Table of mean nearest-neighbour distance and minimum optical phonon frequency for crystals that contain magnesium

For 13 crystals that contain magnesium, the mean nearest-neighbour distance and minimum optical phonon frequency were calculated with PET-OMAD-S+D3(BJ), using UPET, and are listed below.

```
crystal             mean nearest-neighbour distance (Å)  min. optical phonon at Γ (cm⁻¹)
MgC2 (C2/c)                                        1.58                               90
MgZnW2O8 (P2)                                      1.87                               96
Mg2SiSnN4 (I-4)                                    1.87                              218
MgZn2S3 (P3m1)                                     2.32                               56
MgZnCd2S4 (Cm)                                     2.38                               44
MgZn2CdSe4 (Pm)                                    2.45                               33
MgZn5Te3Se3 (P3m1)                                 2.49                               11
Mg6TeSe3S2 (P3m1)                                  2.50                               24
Mg4TeSe2S (Pmm2)                                   2.53                               40
Mg3ZnS4 (Pm-3m)                                    2.54                               78
Mg3Bi2S2Cl8 (C2/m)                                 2.58                              -47
MgCd5Se6 (P3m1)                                    2.59                               19
MgZn5Te6 (Pmm2)                                    2.61                               32
```

- Mg2SiSnN4 shows the highest minimum optical phonon frequency in the table, 218 cm⁻¹. The lowest minimum optical phonon frequency, -47 cm⁻¹, belongs to Mg3Bi2S2Cl8.
- In most cases, a larger mean nearest-neighbour distance goes with a lower minimum optical phonon frequency.
- Compared with MgZn2CdSe4, Mg3ZnS4 has a larger mean nearest-neighbour distance (2.54 Å against 2.45 Å) but a minimum optical phonon frequency that is higher (78 cm⁻¹ against 33 cm⁻¹). This pair runs against the tendency.
- A further exception concerns MgZn5Te6 and MgZn5Te3Se3: MgZn5Te6 has the larger mean nearest-neighbour distance (2.61 Å against 2.49 Å), yet its minimum optical phonon frequency is higher (32 cm⁻¹ against 11 cm⁻¹).
- The mean nearest-neighbour distance of Mg3ZnS4, 2.54 Å, is close to that of Mg3Bi2S2Cl8, 2.58 Å. Their minimum optical phonon frequencies differ clearly: 78 cm⁻¹ against -47 cm⁻¹.

The table lists phonon frequencies, with imaginary frequencies entered as negative numbers. Any negative entry means the structure is not stable in this arrangement.